### Results for crystals of space group I-4m2 that contain oxygen, band gap, volume per atom and density

Here are the calculated band gap, volume per atom and density for 8 crystals of space group I-4m2 that contain oxygen, obtained with PBEsol in SIESTA. The mean atomic masses are taken from the formulas and were not calculated.

| crystal | band gap (eV) | volume per atom (Å³) | mean atomic mass (u) | density (g/cm³) |
|---|---|---|---|---|
| InSnO4 | 0.000 | 14.979 | 49.6 | 5.497 |
| FeSbO4 | 0.960 | 12.781 | 40.3 | 5.232 |
| Li2MgZrO4 | 3.007 | 9.954 | 24.2 | 4.033 |
| WSi2SnO8 | 0.000 | 10.891 | 40.6 | 6.184 |
| ZrSnO4 | 2.888 | 14.427 | 45.7 | 5.255 |
| ZrTiO4 | 2.225 | 12.786 | 33.8 | 4.396 |
| HfNbO4 | 0.000 | 13.479 | 55.9 | 6.886 |
| ZrHfO4 | 3.940 | 14.062 | 55.6 | 6.568 |

As a tendency, a higher density goes with a higher mean atomic mass. An exception is WSi2SnO8: its density is higher than that of InSnO4 (6.184 g/cm³ against 5.497 g/cm³), yet its mean atomic mass is lower (40.6 u against 49.6 u). The volume per atom is 14.979 Å³ for InSnO4 and 10.891 Å³ for WSi2SnO8. That difference explains why InSnO4 is the less dense crystal despite its heavier atoms, since density is mean atomic mass divided by volume per atom. For the 4 crystals that contain zirconium, the density averages 5.063 g/cm³. The remaining crystals average 5.950 g/cm³. Of the crystals in the table, HfNbO4 has the highest density, 6.886 g/cm³, and Li2MgZrO4 the lowest density, 4.033 g/cm³.